# Electron affinity, minimum direct gap and ionisation energy of films that contain aluminium

For 8 films that contain aluminium, the electron affinity, minimum direct gap and ionisation energy were computed at the HSE06@PBE level in GPAW and are listed here. Before these calculations, all structures had already been relaxed with PBE.

```
crystal,crystal structure,film,electron affinity (eV),minimum direct gap (eV),ionisation energy (eV)
AlPO4(001),P2_1,9.0 Å,3.63,5.647,9.208
AlGaO3(10-11),R-3,16.3 Å,4.12,4.329,8.429
AlBN2(11-20),P3m1,4.3 Å,2.65,3.214,5.843
Al2GaAs2P(010),Cm,4.0 Å,3.36,2.799,6.078
GaAlAs2(11-20),P3m1,8.1 Å,3.52,2.308,5.710
AlAs(110),zinc blende,10.1 Å,4.30,1.982,5.734
Al2SeS(100),Pmn2_1,9.4 Å,3.88,1.977,5.616
GaAlSb2(11-20),R3m,13.2 Å,3.76,1.262,4.931
```

As a tendency, a higher ionisation energy went with a larger minimum direct gap in this table. An exception to this was found in Al2GaAs2P(010) compared with AlBN2(11-20): 6.078 eV against 5.843 eV for the ionisation energy, which is higher for Al2GaAs2P(010), but 2.799 eV against 3.214 eV for the minimum direct gap, which is smaller for Al2GaAs2P(010).